## Point defects in crystals that contain nitrogen and their calculated outward shift of the neighbours, maximum shift of a host atom and defect formation energy

This table covers 8 point defects in crystals that contain nitrogen. For each crystal it gives the outward shift of the neighbours, maximum shift of a host atom and defect formation energy. The values come from calculations with PBEsol, run in GPAW.

```
crystal     crystal structure                                                                defect  mean outward shift of neighbours (Å)  max. shift of a host atom (Å)  defect formation energy (eV)
B2PN                     P3m1                             B vacancy (3-fold site), cell of 35 atoms                                   0.4                           0.37                          0.19
Ca2IN                    R-3m                                           N vacancy, cell of 27 atoms                                   0.2                           0.18                          3.37
TaNb2N3                   R32  Nb vacancy, −1% biaxial strain in the (0001) plane, cell of 23 atoms                                   0.1                           0.10                          3.91
SiGe5N8                 F-43m                   N vacancy (next to 3 Ge and 1 Si), cell of 27 atoms                                   0.0                           0.07                          3.41
Si3N4                    P31c                             N vacancy (site 3 of 4), cell of 27 atoms                                  -0.1                           0.23                          3.19
Ge3N4                    P31c                             N vacancy (site 2 of 4), cell of 27 atoms                                  -0.1                           0.11                          2.83
Si3GeSn2N8                 Pm                             N vacancy (site 1 of 8), cell of 27 atoms                                  -0.1                           0.48                          3.14
Ge3Sn3N8                  P-6                   N vacancy (next to 2 Ge and 1 Sn), cell of 27 atoms                                  -0.1                           0.46                          1.63
```

As a rule, a larger maximum shift of a host atom goes with a lower defect formation energy in this table. The N vacancy in Si3N4 and the N vacancy in Ge3N4 go against this tendency. The maximum shift of a host atom of the N vacancy in Si3N4 is larger, at 0.23 Å against 0.11 Å. Yet its defect formation energy is higher, at 3.19 eV against 2.83 eV. The highest defect formation energy belongs to the Nb vacancy in TaNb2N3. The lowest defect formation energy belongs to the B vacancy in B2PN. We consider neutral defects only. Each energy assumes that atoms are exchanged with the pure elements.